**Computed effective electron mass and band gap for crystals of four elements**

Below are effective electron mass and band gap of 13 crystals of four elements, calculated with v2-sregTM using VASP 6.6.1. Relaxation was done separately, with r2SCAN. Mean atomic masses are from the formulas, not from the runs. Calculations like these don't show whether all of these crystals can be made, and some exist only on paper.

| crystal | structure | mean atomic mass (u) | electron mass (mₑ) | band gap (eV) |
|---|---|---|---|---|
| Mg3ZnSi2O8 | R-3m | 23.0 | 0.37 | 4.0 |
| Mg3ZnGe2O8 | R-3m | 29.4 | 0.31 | 2.7 |
| Sc2AlGaN4 | P3m1 | 30.3 | 0.29 | 2.8 |
| Mg3ZnSn2O8 | R-3m | 36.0 | 0.26 | 1.6 |
| Mg2AlAgS4 | I-42m | 39.0 | 0.26 | 2.6 |
| Ca2AlAgS4 | I-42m | 42.9 | 0.29 | 2.1 |
| LiAl3As2Se2 | P-4m2 | 49.5 | 0.37 | 2.0 |
| ZnIn2SnO6 | R3 | 51.0 | 0.19 | 1.5 |
| BaCaSn2O6 | P4/mmm | 51.1 | 0.21 | 1.7 |
| Ba2TaAsO6 | Fm-3m | 62.7 | 0.69 | 2.4 |
| BaCaHf2O6 | P4/mmm | 63.0 | 0.49 | 3.8 |
| Al3AuAs2Se2 | P-4m2 | 73.2 | 0.13 | 0.9 |
| Ba2TaBiO6 | R-3 | 76.1 | 0.52 | 2.6 |

The effective electron mass and the band gap tend to move together: larger effective electron mass, larger band gap. An exception: Ba2TaAsO6 has a larger effective electron mass than Sc2AlGaN4 (0.69 mₑ, 0.29 mₑ), and still its band gap is smaller (2.4 eV, 2.8 eV). The largest effective electron mass belongs to Ba2TaAsO6 (0.69 mₑ) and the smallest to Al3AuAs2Se2 (0.13 mₑ).